Computed Fermi velocity and density of states near the Fermi level for crystals that contain antimony

We calculate Fermi velocity and density of states near the Fermi level for 11 crystals that contain antimony with LDA, running GPAW, and list the results below. We take structures that were relaxed beforehand with PBE, not with the method of these calculations. Mean atomic mass needs no calculation. The formula fixes it.

| crystal | structure | mean atomic mass (u) | mean Fermi velocity (×10⁵ m/s) | DOS within 0.2 eV of the Fermi level (states/eV per atom) |
|---|---|---|---|---|
| InSb | C2/m | 118.3 | 10.1 | 0.58 |
| Zn2PbSb | Pm | 114.9 | 9.3 | 0.41 |
| NiCuSb2 | P-3m1 | 91.4 | 7.0 | 0.40 |
| ZnInNiSb | P3m1 | 90.2 | 7.6 | 0.40 |
| MnSb | NiAs type | 88.3 | 2.9 | 1.18 |
| TiMnSb2 | P-3m1 | 86.6 | 3.0 | 0.86 |
| GaAlSb2 | Cm | 85.1 | 8.9 | 0.41 |
| ZnSiSb2 | P3m1 | 84.2 | 3.9 | 0.31 |
| GaInSbN | Pmm2 | 80.1 | 7.0 | 0.31 |
| AlInSbN | P3m1 | 69.4 | 4.3 | 0.23 |
| B2SbN | R3m | 39.3 | 4.1 | 0.20 |

The density of states near the Fermi level is highest for MnSb (1.18 states/eV per atom) and lowest for B2SbN (0.20 states/eV per atom). The table shows the density of states near the Fermi level mostly following the mean atomic mass: higher mean atomic mass, higher density of states near the Fermi level. Not every pair follows the pattern. For Zn2PbSb and MnSb, the mean atomic masses are 114.9 u and 88.3 u, so Zn2PbSb has the higher mean atomic mass, yet the densities of states near the Fermi level are 0.41 states/eV per atom and 1.18 states/eV per atom, and the density of states near the Fermi level of Zn2PbSb is the lower one. A close match in mean atomic mass (86.6 u for TiMnSb2, 85.1 u for GaAlSb2) goes with a clear difference in density of states near the Fermi level (0.86 states/eV per atom against 0.41 states/eV per atom). We split the table: 3 crystals contain nitrogen and average 0.25 states/eV per atom for the density of states near the Fermi level, the remaining ones 0.57 states/eV per atom.